### Films with (001) faces: work function and density of states near the Fermi level

Here we collect calculated values of the work function and density of states near the Fermi level for 7 films with (001) faces. Every value comes from PBEsol calculations run in VASP. Note for reference: the atomic positions and cells were relaxed with LDA before these calculations were run.

| crystal | crystal structure | film | work function (eV) | DOS within 0.2 eV of the Fermi level (states/eV per atom) |
|---|---|---|---|---|
| RhRu2(001) | C2/c | 6.4 Å | 5.20 | 1.44 |
| VSi2(001) | Fddd | 6.2 Å | 4.25 | 1.05 |
| Ni3Sn2Sb2(001) | C2/m | 10.1 Å | 4.24 | 0.53 |
| RhSn(001) | P2_13 | 10.2 Å | 4.45 | 0.52 |
| Lu2Hf3Ge10(001) | – | 9 Å, Lu at the surface | 3.88 | 0.47 |
| HfGe2(001) | – | 9 Å, Hf at the surface | 4.28 | 0.35 |
| Be3Cu(001) | C2/m | 19.3 Å | 4.50 | 0.15 |

The highest density of states near the Fermi level in the table belongs to RhRu2(001), at 1.44 states/eV per atom, and the lowest to Be3Cu(001), at 0.15 states/eV per atom. The work function and the density of states near the Fermi level show no obvious connection across these crystals. Although VSi2(001) and Ni3Sn2Sb2(001) are almost matched in work function (4.25 eV versus 4.24 eV), they are well apart in density of states near the Fermi level (1.05 states/eV per atom versus 0.53 states/eV per atom).